Young's modulus, longitudinal speed of sound, Poisson's ratio and formation energy in crystals of space group Amm2, computed values

Calculated values only: Young's modulus, longitudinal speed of sound, Poisson's ratio and formation energy of 9 crystals of space group Amm2, obtained with MACE 0.3.16 at the MACE-MPA-0 level.

```
crystal       Young's modulus (GPa)  longitudinal speed of sound (km/s)  Poisson's ratio  formation energy (eV/atom)
Cu6SbAsSe8                     42.2                                 3.7           0.3692                      -0.169
Al3NiCuPt                     116.6                                 5.0           0.3657                      -0.505
HfCd2Cu4SnS8                   53.6                                 4.2           0.3566                      -0.589
Ta3CoPd2Ge3                   193.8                                 4.8           0.3296                      -0.350
TaCrH                         215.3                                 5.0           0.3214                       0.012
Zn3CdSeS3                      65.4                                 4.5           0.3139                      -0.714
Sc3Hf3FeTe2                    94.6                                 3.8           0.2932                      -0.541
BaSrZr2O6                     193.0                                 6.5           0.2634                      -3.367
Ca8Bi3SbO2                     76.6                                 4.2           0.2094                      -1.578
```

At 0.012 eV/atom, the formation energy of TaCrH is the highest in the set, while BaSrZr2O6 sits at the bottom with -3.367 eV/atom. Sorting by Poisson's ratio puts the crystals roughly, but not strictly, in order of rising formation energy. Al3NiCuPt and TaCrH go against this: Al3NiCuPt has the higher Poisson's ratio (0.3657 against 0.3214), yet its formation energy is lower, -0.505 eV/atom against 0.012 eV/atom.

Some of these crystals exist only on paper. Calculations like these cannot say which ones can be made.